We calculate the density of states near the Fermi level, surface energy, mean nearest-neighbour distance and work function of 6 films with (110) faces. We use revPBE and run the calculations in SIESTA 5.4.2. The table below shows the results.

```
crystal          crystal structure    film  DOS within 0.2 eV of the Fermi level (states/eV per atom)  surface energy (J/m²)  mean nearest-neighbour distance (Å)  work function (eV)
PdSn4(110)                    Ccce   8.6 Å                                                      0.453                  0.454                               2.7789                3.94
TiN(110)                 rock salt   7.4 Å                                                      0.501                  2.650                               2.0383                2.63
AlNi(110)                CsCl type   8.2 Å                                                      0.524                  1.650                               2.4735                4.49
TiZn2Ni2Au(110)               P4mm   6.3 Å                                                      0.638                  1.581                               2.5335                3.85
LaMgAlAu(110)                F-43m  10.2 Å                                                      0.668                  0.835                               2.9815                2.97
W(110)                         bcc   9.0 Å                                                      0.727                  3.318                               2.7087                4.46
```

The surface energy neither rises nor falls in any clear way with the work function here. A similar work function does not mean a similar surface energy. AlNi(110) has 4.49 eV and W(110) has 4.46 eV, but the surface energy is 1.650 J/m² for AlNi(110) and 3.318 J/m² for W(110).